## The elastic constant C13 and elastic constant C44 of crystals that contain strontium

In the table I have put together the elastic constant C13 and elastic constant C44 of 6 crystals that contain strontium. I calculated every value myself in CP2K at the PBE+D3(BJ) level.

```
crystal,structure,C13 (GPa),C44 (GPa)
SrAu2,P6/mmm,34.38,24
SrGe2PbO6,P4/mmm,96.53,139
SrAgAs,P6_3/mmc,24.31,31
RbSrIBr2,P4/mmm,4.37,4
SrCaGe2O6,P4/mmm,94.92,135
SrCaF4,P4/mmm,42.25,26
```

As far as I can see, the elastic constant C13 tends to be higher where the elastic constant C44 is higher, with some exceptions. An example that breaks the pattern is SrAgAs compared with SrAu2. Its elastic constant C44 (31 GPa) is higher than that of SrAu2 (24 GPa), and still its elastic constant C13 (24.31 GPa) is lower than the 34.38 GPa of SrAu2. At the top of the range for elastic constant C44 is SrGe2PbO6 with 139 GPa, and at the bottom is RbSrIBr2 with 4 GPa.

Calculations like these do not show whether all of these crystals can actually be made, and some of them exist only on paper.